For 12 crystals that contain selenium, Young's modulus, formation energy and bulk modulus were calculated with MACE-MPA-0 in MACE and are given in the table.

\begin{tabular}{lrrr}
\hline
crystal & Young's modulus (GPa) & formation energy (eV/atom) & bulk modulus (GPa) \\
\hline
TlAgSe2 (P3m1) & 22.54 & -0.1748 & 37.6 \\
Ge2Pb2Te3Se (Pmmm) & 61.72 & -0.2370 & 44.9 \\
CdCu2SiTe3Se (Cm) & 50.29 & -0.2476 & 47.3 \\
Mn2TeSe (P-4m2) & 38.81 & -0.2777 & 42.0 \\
Ge2Sn2TeSe3 (Cm) & 33.46 & -0.2923 & 25.6 \\
PdSnSe (P2\_13) & 68.00 & -0.4845 & 69.9 \\
CdPb2Se3 (P-3m1) & 48.32 & -0.5390 & 48.1 \\
Pb2SeS (Imma) & 58.64 & -0.5553 & 46.4 \\
Zn4TeSeS2 (Pmm2) & 62.33 & -0.6705 & 55.5 \\
Nb5Se3S (Cm) & 132.30 & -0.7497 & 125.0 \\
Mg3Te2Se (I-4m2) & 37.46 & -1.0062 & 40.0 \\
Na2In2SeO3 (Imm2) & 51.69 & -1.3643 & 52.8 \\
\hline
\end{tabular}

In most pairs of crystals, the one with the higher Young's modulus also had the higher bulk modulus. The comparison of Ge2Pb2Te3Se with CdPb2Se3 ran the other way. With 61.72 GPa against 48.32 GPa, Ge2Pb2Te3Se had the higher Young's modulus, yet its bulk modulus of 44.9 GPa was lower than the 48.1 GPa of CdPb2Se3. Of the crystals listed, 3 contain sulfur. Their mean Young's modulus was 84.42 GPa, that of the others 45.81 GPa.